Below are the calculated mean nearest-neighbour distance and density of 16 crystals that contain iron. All values come from TPSS calculations in VASP 6.6.1.

```
crystal     structure  mean nearest-neighbour distance (Å)  density (g/cm³)
FeCo2NiB2        Fmm2                               2.1141            8.129
Ba2NbFeO6      P4/mmm                               2.1643            6.353
FeNiP           P-62m                               2.2225            7.540
FeS2             Pnnm                               2.2300            4.886
FeSi            P2_13                               2.2651            6.507
VAlFe2        Heusler                               2.4513            6.942
CaFe2As2       I4/mmm                               2.4640            6.176
AlFe3           Fm-3m                               2.4653            7.001
GaFe3           Fm-3m                               2.4674            8.517
FeNi3      Cu3Au type                               2.4772            8.957
FeNi           P4/mmm                               2.4882            8.679
MnFeCoPt         P4mm                               2.5089           11.726
FeNiSb          P-62m                               2.5198            8.859
FeTe2            Pnnm                               2.5459            8.179
HfVFe2        Heusler                               2.5903           10.584
FePd3      Cu3Au type                               2.7260           10.871
```

Crystals with a higher density mostly have a larger mean nearest-neighbour distance as well. FeCo2NiB2 and CaFe2As2 run against this tendency. The density is 8.129 g/cm³ for FeCo2NiB2 and 6.176 g/cm³ for CaFe2As2, but the mean nearest-neighbour distance of FeCo2NiB2, 2.1141 Å, is smaller than that of CaFe2As2, 2.4640 Å. Of the crystals listed, MnFeCoPt has the highest density (11.726 g/cm³) and FeS2 the lowest (4.886 g/cm³).